Calculated effective electron mass, band gap and longitudinal speed of sound of crystals that contain aluminium

For 8 crystals that contain aluminium, the effective electron mass, band gap and longitudinal speed of sound were calculated with PBE using VASP, and the results are collected below.

| crystal | structure | electron mass (mₑ) | band gap (eV) | longitudinal speed of sound (km/s) |
|---|---|---|---|---|
| AlInP2 | P-4m2 | 0.16 | 1.57 | 5.806 |
| Al2CuAgS4 | I-4 | 0.21 | 1.59 | 5.448 |
| Al5AuS8 | F-43m | 0.21 | 1.05 | 5.959 |
| YSc2AlN4 | P2/m | 0.22 | 0.31 | 8.746 |
| Al5GaN6 | R3 | 0.28 | 3.60 | 9.712 |
| YAlN2 | R-3m | 0.32 | 0.72 | 7.644 |
| Al3GaO6 | R-3 | 0.36 | 4.55 | 8.801 |
| Sc2AlGaN4 | P-1 | 0.41 | 1.03 | 8.831 |

A larger effective electron mass mostly goes with a higher longitudinal speed of sound, though not in every case. The trend does not hold for Al3GaO6 and Al5GaN6, among others: Al3GaO6 has the larger effective electron mass of the two (0.36 mₑ against 0.28 mₑ) but a lower longitudinal speed of sound (8.801 km/s against 9.712 km/s). The largest effective electron mass in the table belongs to Sc2AlGaN4 (0.41 mₑ), the smallest effective electron mass to AlInP2 (0.16 mₑ). For the 3 crystals that contain gallium, the mean effective electron mass comes to 0.35 mₑ. The other crystals average 0.22 mₑ.